Listed below are 8 point defects in crystals that contain oxygen together with their change in volume per atom and distance to the site's neighbours, as obtained from calculations with N12 in VASP 6.6.1.

```
crystal      crystal structure                      defect  change in volume (%)  mean distance to neighbours (Å)
PbO2                    rutile                     12.5% C                   4.5                             2.28
BaSrCa2Sb2O               I4mm  As-doped, cell of 35 atoms                   3.9                             2.73
BaNiO3                  P6_3mc  Pt-doped, cell of 30 atoms                   3.0                             2.00
AlAgO2                P6_3/mmc  Ga-doped, cell of 32 atoms                   1.2                             1.97
LiNbO3                     R3c                      25% Ru                   0.3                             2.10
In2O3                     R-3c                    6.25% Au                   0.3                             2.22
CoPdO2                    R-3m                      25% Fe                  -1.0                             1.88
Ca3SnO                   Pm-3m   P-doped, cell of 40 atoms                  -1.3                             3.33
```

Of all crystals listed, PbO2 with 12.5% C shows the largest change in volume per atom (4.5 %). At the other end of the range stands P-doped Ca3SnO, with -1.3 %. For the crystals considered here, the change in volume per atom and the distance to the site's neighbours vary largely independently of each other.